The table lists the Young's modulus, mean nearest-neighbour distance and transverse speed of sound of 11 crystals of space group C2/m that contain sulfur, calculated with MACE-MPA-0 in MACE. Mean atomic mass is taken from the formula, not from the calculations.

| crystal | Young's modulus (GPa) | mean atomic mass (u) | mean nearest-neighbour distance (Å) | transverse speed of sound (km/s) |
|---|---|---|---|---|
| ZnTl2SnS4 | 34.08 | 90.14 | 2.69 | 1.48 |
| KTl2Bi3S6 | 50.37 | 105.60 | 2.96 | 1.77 |
| K2TlBi3S6 | 51.10 | 91.82 | 2.96 | 1.92 |
| Rb2LaLuS4 | 59.24 | 76.63 | 2.90 | 2.32 |
| Na2LaLuS4 | 58.01 | 61.01 | 2.79 | 2.35 |
| Zn6Se5S | 93.10 | 68.27 | 2.61 | 2.45 |
| K2LaLuS4 | 61.23 | 65.04 | 2.87 | 2.50 |
| Sc2Ti2S7 | 48.84 | 37.28 | 2.35 | 2.68 |
| Ca6Ge2SO | 54.37 | 43.38 | 2.57 | 2.68 |
| MnFeS2O8 | 74.34 | 25.24 | 1.59 | 2.97 |
| Mg4ZnS5 | 112.93 | 32.29 | 2.59 | 3.85 |

ZnTl2SnS4 sits at the bottom in transverse speed of sound with 1.48 km/s. Mg4ZnS5 sits at the top with 3.85 km/s. In most cases, the transverse speed of sound is lower where the mean atomic mass is higher. Compare KTl2Bi3S6 and ZnTl2SnS4: mean atomic mass 105.60 u against 90.14 u, transverse speed of sound 1.77 km/s against 1.48 km/s. Despite the higher mean atomic mass, KTl2Bi3S6 has the higher transverse speed of sound. Down the group, in the series Na2LaLuS4 2.35 km/s, K2LaLuS4 2.50 km/s, Rb2LaLuS4 2.32 km/s, the transverse speed of sound follows no single direction.